**Table of elastic constant C13, band gap and elastic constant C44: crystals that contain lithium**

Below are the elastic constant C13, band gap and elastic constant C44 of 6 crystals that contain lithium, as calculated using PBE in CP2K.

```
crystal  structure  C13 (GPa)  band gap (eV)  C44 (GPa)
Li3Ga        Fm-3m       21.4            0.0      30.14
Li2InPb     P4/mmm       23.4            0.0      21.65
Li2Ag       P6/mmm       14.6            0.0       7.54
LiGaS2        R-3m       19.5            1.2      28.62
LiGaSe2      I-42d       30.6            1.9      26.81
Li6MoO6        R-3       53.5            2.5      64.14
```

On the whole, crystals with a higher elastic constant C13 also have a larger band gap. This does not hold for every pair. Li2InPb has the higher elastic constant C13 (23.4 GPa against 19.5 GPa for LiGaS2), yet its band gap is smaller: 0.0 eV against 1.2 eV. PBE generally underestimates band gaps relative to measurement.